We calculated the mean nearest-neighbour distances of 7 crystals that contain germanium with HSE12s, using the unnamed plane-wave code. The results are collected in the table. The mean atomic mass is given by the formula of each crystal and was not computed.

```json
[
  {"crystal": "Cd2Ge3", "structure": "C2/m", "mean atomic mass (u)": 88.5, "mean nearest-neighbour distance (Å)": 2.7414},
  {"crystal": "Si2GeC", "structure": "P-4m2", "mean atomic mass (u)": 35.2, "mean nearest-neighbour distance (Å)": 2.0689},
  {"crystal": "Zn2Ge3", "structure": "C2/m", "mean atomic mass (u)": 69.7, "mean nearest-neighbour distance (Å)": 2.6086},
  {"crystal": "Si4GeC3", "structure": "P-43m", "mean atomic mass (u)": 27.6, "mean nearest-neighbour distance (Å)": 1.9883},
  {"crystal": "Mg2Ge3", "structure": "C2/m", "mean atomic mass (u)": 53.3, "mean nearest-neighbour distance (Å)": 2.8606},
  {"crystal": "SiGe", "structure": "zinc blende", "mean atomic mass (u)": 50.4, "mean nearest-neighbour distance (Å)": 2.4018},
  {"crystal": "Si4Ge3C", "structure": "P-43m", "mean atomic mass (u)": 42.8, "mean nearest-neighbour distance (Å)": 2.1446}
]
```

As a rule, the mean atomic mass is higher where the mean nearest-neighbour distance is larger, though the rule is not strict. The tendency does not hold for Mg2Ge3 and Cd2Ge3. With 2.8606 Å against 2.7414 Å, Mg2Ge3 has the larger mean nearest-neighbour distance, but with 53.3 u against 88.5 u, its mean atomic mass is lower. The largest mean nearest-neighbour distance in the table belongs to Mg2Ge3, at 2.8606 Å. The smallest belongs to Si4GeC3, at 1.9883 Å.